**Density of states near the Fermi level, distance to the site's neighbours and change in volume per atom of point defects in crystals that contain titanium**

This table contains calculated values of the density of states near the Fermi level, distance to the site's neighbours and change in volume per atom for 7 point defects in crystals that contain titanium. The calculations were made with MS2 in VASP 6.6.1.

| crystal | crystal structure | defect | DOS within 0.4 eV of the Fermi level (states/eV per atom) | mean distance to neighbours (Å) | change in volume (%) |
|---|---|---|---|---|---|
| Zr2TiN3 | P-3m1 | 8.33% F | 0.39 | 2.382 | 1.41 |
| TiRu | CsCl type | 25% Mn | 0.40 | 2.627 | -2.27 |
| Ti5Ga3 | P6_3/mcm | 16.7% Zn | 1.00 | 2.768 | -0.07 |
| TiRu5W4 | P4/mmm | 12.5% Ta | 0.85 | 2.784 | 0.64 |
| TiCo2 | cubic Laves | 25% Sc | 1.26 | 2.795 | 2.46 |
| Ti2Al3Ru | I-4m2 | 8.33% Ge | 0.50 | 2.871 | -0.16 |
| Ti2AlC | P6_3/mmc | 25% Sn | 0.39 | 3.003 | 1.72 |

For TiRu5W4 with 12.5% Ta and TiCo2 with 25% Sc, the distance to the site's neighbours is almost the same (2.784 Å, 2.795 Å), whereas the density of states near the Fermi level is clearly different (0.85 states/eV per atom, 1.26 states/eV per atom). For these crystals, the density of states near the Fermi level shows no clear dependence on the distance to the site's neighbours.